# Computed values: lattice parameter a and band gap of crystals of space group P6_3mc that contain arsenic

Below you will find 8 crystals of space group P6_3mc that contain arsenic. Their lattice parameter a and band gap were calculated with PBEsol, and Quantum ESPRESSO 7.5 was the program used. Keep in mind that PBEsol usually gives band gaps smaller than the measured values.

```
crystal,a (Å),band gap (eV)
CaAuAs,4.390,0.0
MgAuAs,4.286,0.0
In3As2P,4.244,0.0
KSnAs,4.104,0.4
NaSnAs,4.004,0.2
AlGa2As3,3.995,0.7
Al3As2P,3.957,1.5
Ga3As2P,3.936,0.7
```

A quick scan shows that the lattice parameter a ranges from 3.936 Å for Ga3As2P up to 4.390 Å for CaAuAs. Next, compare band gap and lattice parameter a. In this table, a larger band gap usually goes along with a smaller lattice parameter a. Exceptions do occur, such as KSnAs compared with NaSnAs. With 0.4 eV against 0.2 eV, KSnAs has the larger band gap, but its lattice parameter a (4.104 Å) is larger than that of NaSnAs (4.004 Å). No steady trend appears in Al3As2P 3.957 Å, Ga3As2P 3.936 Å, In3As2P 4.244 Å. Going down the group for the one element that changes, the lattice parameter a goes up at some steps and down at others.